**Table of Poisson's ratio and bulk modulus: crystals of two elements**

This page collects calculated values of Poisson's ratio and bulk modulus for 8 crystals of two elements. All calculations were carried out in the unnamed plane-wave code with r2SCAN.

| crystal | structure | Poisson's ratio | bulk modulus (GPa) |
|---|---|---|---|
| ScBi | rock salt | 0.26 | 63.7 |
| WP2 | P-6m2 | 0.27 | 160.2 |
| HgSe | wurtzite | 0.38 | 49.7 |
| PdSe | P4_2/mmc | 0.43 | 89.5 |
| Li3Cu | Cu3Au type | 0.31 | 26.9 |
| SiC | zinc blende | 0.16 | 227.4 |
| MoO3 | P4/nmm | 0.22 | 106.1 |
| NbSi2 | P6_222 | 0.18 | 184.0 |

In general, the bulk modulus falls as the Poisson's ratio rises, though not in every case. PdSe and Li3Cu run counter to this tendency. PdSe has the higher Poisson's ratio of the two, 0.43 against 0.31, but a higher bulk modulus, 89.5 GPa against 26.9 GPa. Among the crystals listed, SiC has the highest bulk modulus, at 227.4 GPa, while Li3Cu has the lowest, at 26.9 GPa.